Listed here are 12 crystals that contain tungsten together with their formation energy and mean nearest-neighbour distance, which were obtained from PBEsol calculations in the unnamed code. As for the mean atomic mass, it is fixed by the formula and does not depend on the calculations.

```
crystal    structure  mean atomic mass (u)  formation energy (eV/atom)  mean nearest-neighbour distance (Å)
CoWMo2Si8       Immm                  54.9                      -0.424                               2.5331
W2F5          P4/mmm                  66.1                      -1.290                               1.9699
Ti3WGe8         Amm2                  75.7                      -0.189                               2.5782
VWC            I-4m2                  82.3                      -0.229                               2.0030
W4Si7Ge         Amm2                  83.7                      -0.386                               2.5976
WB          I4_1/amd                  97.3                      -0.430                               2.0967
TaW2Ge6         C222                 109.4                      -0.071                               2.6274
AgRu2W       Heusler                 123.5                       0.361                               2.6704
ZrTaW           Imma                 152.0                       0.292                               2.8181
TaCuW2         F-43m                 153.0                       0.245                               2.7072
Ta3WMo2       P4/mmm                 153.1                      -0.161                               2.7685
Ir3W        P6_3/mmc                 190.1                      -0.364                               2.7034
```

There is a general tendency for the formation energy to be higher where the mean nearest-neighbour distance is larger. This does not hold for Ta3WMo2 compared with AgRu2W. With a larger mean nearest-neighbour distance, 2.7685 Å versus 2.6704 Å, Ta3WMo2 nonetheless has a lower formation energy, -0.161 eV/atom versus 0.361 eV/atom.